### Crystals of three elements: elastic constant C11, Poisson's ratio, Young's modulus and elastic constant C33

This section looks at 21 crystals of three elements. For each of them, the elastic constant C11, Poisson's ratio, Young's modulus and elastic constant C33 were calculated with PBEsol, using VASP.

| crystal | C11 (GPa) | Poisson's ratio | Young's modulus (GPa) | C33 (GPa) |
|---|---|---|---|---|
| YIn4N5 (I4/m) | 303.98 | 0.2575 | 251.9 | 266 |
| HfNbO4 (P-4m2) | 427.25 | 0.3499 | 190.9 | 328 |
| Mg2TeSe (I-42d) | 52.05 | 0.3573 | 35.9 | 52 |
| TiNbAl2 (I-4m2) | 193.48 | 0.2850 | 175.4 | 252 |
| SrMgSi (P4/nmm) | 94.55 | 0.2075 | 79.3 | 72 |
| Al3InSb4 (R3m) | 90.62 | 0.2778 | 67.6 | 97 |
| Ge4Te3S (R3m) | 92.38 | 0.2359 | 71.2 | 53 |
| Al4PN3 (R3m) | 246.53 | 0.3058 | 172.4 | 343 |
| BaSrF4 (P4/nmm) | 103.36 | 0.3101 | 76.8 | 114 |
| Ge2SnN4 (R3m) | 399.89 | 0.2465 | 312.4 | 431 |
| ScGaN2 (P3m1) | 257.64 | 0.3357 | 154.7 | 196 |
| InAuS2 (R-3m) | 74.57 | 0.3954 | 41.7 | 247 |
| NbWC (P3m1) | 518.65 | 0.2624 | 403.3 | 512 |
| CuAgGe2 (P-3m1) | 124.62 | 0.3642 | 76.2 | 159 |
| HfNbSi2 (P4/mmm) | 211.12 | 0.3354 | 140.7 | 346 |
| Rb2PdBr4 (P4/mmm) | 20.97 | 0.2502 | 16.3 | 19 |
| LuNi2Ge2 (I4/mmm) | 198.71 | 0.3436 | 127.0 | 211 |
| InCuAu2 (I4/mmm) | 155.36 | 0.4326 | 56.0 | 152 |
| MoSiAs (P4/nmm) | 249.79 | 0.2842 | 230.1 | 309 |
| RbMgSb (P4/nmm) | 52.36 | 0.2422 | 34.6 | 32 |
| In5As4P (I-4m2) | 100.33 | 0.2950 | 70.9 | 81 |

Knowing the Poisson's ratio of a crystal here does not say much about its elastic constant C33. The Poisson's ratio ranges from 0.2075 for SrMgSi up to 0.4326 for InCuAu2. With 0.2465 and 0.2502, Ge2SnN4 and Rb2PdBr4 are very close in Poisson's ratio. Their elastic constant C33, however, is 431 GPa for Ge2SnN4 and 19 GPa for Rb2PdBr4.